We calculated the gap between filled and empty levels and substitution energy of 9 point defects in crystals that contain oxygen. The method was r2SCAN+D3(BJ)-ATM, and the program was the unnamed code.

```
crystal	crystal structure	defect	gap between filled and empty levels (eV)	substitution energy (eV)
Sr2ZnMoO6	I4/m	W-doped, cell of 40 atoms	2.59	-1.2
LaVO4	P2_1/c	Ta-doped, cell of 24 atoms	3.86	-0.7
Sr3Ti2O7	I4/mmm	Zr-doped, cell of 48 atoms	2.37	-0.1
CaWO4	I4_1/a	Mg-doped, cell of 24 atoms	4.33	2.3
Ca2SnO4	Pbam	Cd-doped, cell of 28 atoms	0.09	5.3
Mg3Nb6O11	P-3m1	P-doped, cell of 40 atoms	0.00	5.7
La2O3	P-3m1	H-doped, cell of 45 atoms	0.00	5.9
InGaZnO4	R3m	Ir-doped, cell of 28 atoms	0.35	6.1
ZrO2	P4_2/nmc	Ca-doped, cell of 48 atoms	0.00	7.2
```

In this table, the gap between filled and empty levels mostly falls as the substitution energy rises. A few crystals may depart from this. An example against the trend is Mg-doped CaWO4. Its substitution energy of 2.3 eV exceeds the −1.2 eV of W-doped Sr2ZnMoO6. Its gap between filled and empty levels of 4.33 eV is nonetheless larger than that of W-doped Sr2ZnMoO6, which is 2.59 eV. The substitution energy of Ca-doped ZrO2 is the highest in this set, at 7.2 eV. At the other end, W-doped Sr2ZnMoO6 has a substitution energy of −1.2 eV.

The defect energies refer to neutral defects. Atoms are taken from or given to the pure elements.